## Calculated values of shear modulus, elastic constant C44, elastic constant C13 and elastic constant C11 for crystals that contain oxygen

Listed below are 16 crystals that contain oxygen. For each, the shear modulus, elastic constant C44, elastic constant C13 and elastic constant C11 were obtained by calculation with MACE-MPA-0 in MACE.

| crystal | shear modulus (GPa) | C44 (GPa) | C13 (GPa) | C11 (GPa) |
|---|---|---|---|---|
| SrNbSeO2 (P4/mmm) | 41 | 15 | 32.6 | 251.2 |
| ScInO2 (P6_3/mmc) | 59 | 30 | 45.7 | 219.3 |
| LiTaO2 (P6_3/mmc) | 97 | 72 | 65.0 | 338.3 |
| Sr2HfPbO6 (P4/mmm) | 77 | 65 | 70.5 | 235.2 |
| SnSiO4 (R-3m) | 17 | 5 | 70.8 | 119.0 |
| Mg2ZrTiO6 (R3) | 75 | 69 | 75.6 | 282.5 |
| ScGa3B4O12 (R32) | 65 | 42 | 82.7 | 350.0 |
| WO3 (P4/nmm) | 95 | 61 | 83.9 | 329.5 |
| LuCuO2 (R-3m) | 43 | 21 | 92.8 | 198.0 |
| Mg4CdO5 (I4/m) | 89 | 105 | 97.3 | 244.9 |
| KLaCr2O6 (P4/mmm) | 70 | 76 | 101.0 | 214.6 |
| Zn2CuO3 (I-4m2) | 26 | 45 | 112.5 | 172.6 |
| AlGaIn2O6 (P-6m2) | 77 | 100 | 114.9 | 255.0 |
| Lu2GaInO6 (P-6m2) | 67 | 85 | 118.3 | 242.9 |
| MgCu4O5 (I-4) | 14 | 36 | 119.4 | 152.6 |
| TaNbAg2O6 (R-3) | 70 | 67 | 123.4 | 267.0 |

The shear modulus and the elastic constant C44 tend to rise together across the table. Of WO3 and Lu2GaInO6, it is WO3 that has the higher shear modulus (95 GPa, against 67 GPa for Lu2GaInO6). Its elastic constant C44, however, is lower: 61 GPa against 85 GPa. A further exception is SrNbSeO2, whose shear modulus of 41 GPa is higher than the 14 GPa of MgCu4O5, while its elastic constant C44 of 15 GPa is lower than that of MgCu4O5 (36 GPa). A mean shear modulus of 28 GPa is found for the 3 crystals that contain copper, and one of 69 GPa for the rest. With respect to the shear modulus, the extremes are LiTaO2 at 97 GPa and MgCu4O5 at 14 GPa.